**The Poisson's ratio and mean nearest-neighbour distance of crystals that contain iodine**

The table summarizes SevenNet-0+D3(BJ) results from SevenNet 0.13.0 for the Poisson's ratio and mean nearest-neighbour distance of 12 crystals that contain iodine.

| crystal | structure | Poisson's ratio | mean nearest-neighbour distance (Å) |
|---|---|---|---|
| CaZrI2O2 | P4mm | 0.22 | 2.5252 |
| Sc2I3Br3 | R3 | 0.26 | 2.7343 |
| Sr2I2O | Cmmm | 0.30 | 2.8854 |
| CsSnI2Br | Imma | 0.31 | 3.2384 |
| NaMgHI2 | P2/m | 0.31 | 2.5936 |
| CdI2 | R-3m | 0.32 | 3.0029 |
| SbI3Cl2F6 | P-1 | 0.33 | 2.0957 |
| Bi2S2ICl | Pmn2_1 | 0.33 | 2.7716 |
| SbI3F8 | P-1 | 0.34 | 2.0088 |
| Bi4S4ICl3 | Pm | 0.34 | 2.7513 |
| CsRbPtI6 | F-43m | 0.36 | 2.9845 |
| SbI3Cl3F5 | P1 | 0.37 | 2.1317 |

Among these crystals, SbI3Cl3F5 has the highest Poisson's ratio at 0.37, while CaZrI2O2 has the lowest at 0.22. We find no consistent pattern linking the mean nearest-neighbour distance to the Poisson's ratio in this table. Of the crystals in the table, 3 contain fluorine. Their mean Poisson's ratio is 0.35, against 0.31 for the others.